Here are 8 point defects in crystals that contain hafnium. For each one we give the distance to the site's neighbours, change in volume per atom and maximum gap near the Fermi level, calculated with PBE in Quantum ESPRESSO 7.5.

| crystal | crystal structure | defect | mean distance to neighbours (Å) | change in volume (%) | max. gap near the Fermi level (eV) |
|---|---|---|---|---|---|
| Zr3HfO8 | P-42m | Y-doped, cell of 24 atoms | 2.2705 | 1.9 | 4.218 |
| HfTiGe2O8 | Cmmm | Ta-doped, cell of 24 atoms | 2.0020 | 3.2 | 1.484 |
| HfO2 | P4_2/nmc | Ti-doped, −3% biaxial strain in the (001) plane, cell of 24 atoms | 1.8832 | -0.6 | 3.359 |
| HfGeO4 | Cmmm | Sb-doped, cell of 24 atoms | 2.1174 | 4.1 | 0.927 |
| HfTiO4 | Pmma | 12.5% N | 2.1082 | 1.1 | 1.172 |
| SrHfO3 | I4/mcm | V-doped, cell of 40 atoms | 1.9873 | -1.9 | 2.010 |
| ZrHfO4 | P-4m2 | 25% Y | 2.2763 | 2.0 | 4.418 |
| HfTi3O8 | Cm | 11.1% Nb | 1.9951 | 1.1 | 2.452 |

In most cases a larger change in volume per atom goes with a larger distance to the site's neighbours. Take Ta-doped HfTiGe2O8 and Y-doped Zr3HfO8. The change in volume per atom of Ta-doped HfTiGe2O8 is larger, 3.2 % against 1.9 %. But its distance to the site's neighbours is smaller, 2.0020 Å against 2.2705 Å. The largest change in volume per atom belongs to Sb-doped HfGeO4 (4.1 %). The smallest change in volume per atom belongs to V-doped SrHfO3 (-1.9 %).